Films that contain caesium: calculated electron affinity and band gap

Below are the electron affinity and band gap for 6 films that contain caesium. All values come from PBE calculations that I ran in ABINIT 10.8.3.

| crystal | crystal structure | film | electron affinity (eV) | band gap (eV) |
|---|---|---|---|---|
| CsRbS(111) | – | 9 Å, Cs at the surface | 0.981 | 1.50 |
| Cs3HBr2(11-20) | P-6m2 | 7.3 Å | 1.272 | 2.22 |
| CsRbPtCl6(110) | F-43m | 3.7 Å | 4.336 | 2.27 |
| Cs2SnCl6(111) | Fm-3m | 18.6 Å | 4.197 | 2.65 |
| Cs2CdF4(001) | I4/mmm | 14.9 Å | 1.507 | 4.08 |
| CsClO3(100) | Pmn2_1 | 13.1 Å | 1.062 | 5.20 |

Within this table, the band gap does not follow the electron affinity in either direction.